# A table of volume per atom and density for crystals of space group F-43m

Below are the volume per atom and density of 10 crystals of space group F-43m. All values were calculated with PBE in VASP.

```
crystal,volume per atom (Å³),density (g/cm³)
CsMo4Pb,20.8,9.641
Sn2C3,21.3,4.264
BaGeP4,22.2,4.168
MgSn4N,25.9,5.492
In4Ru,26.1,7.127
Sn5H,27.8,5.923
Na4AlPS4,28.2,1.638
ScAl4As,31.0,2.033
PbS5,37.3,2.724
Sb2Se3,44.8,3.558
```

The density and the volume per atom tend to move in opposite directions: a higher density usually goes with a smaller volume per atom. The tendency does not hold for In4Ru and Sn2C3. Although the density of In4Ru is higher (7.127 g/cm³ against 4.264 g/cm³), its volume per atom is larger (26.1 Å³ against 21.3 Å³). The atoms of In4Ru are heavier on average than those of Sn2C3, at 112 u against 55 u. This is why In4Ru is the denser of the two, even though its volume per atom is larger. Among these crystals, the volume per atom is largest for Sb2Se3 (44.8 Å³) and smallest for CsMo4Pb (20.8 Å³).

PBE usually gives volumes slightly larger than measured, and so densities slightly too low.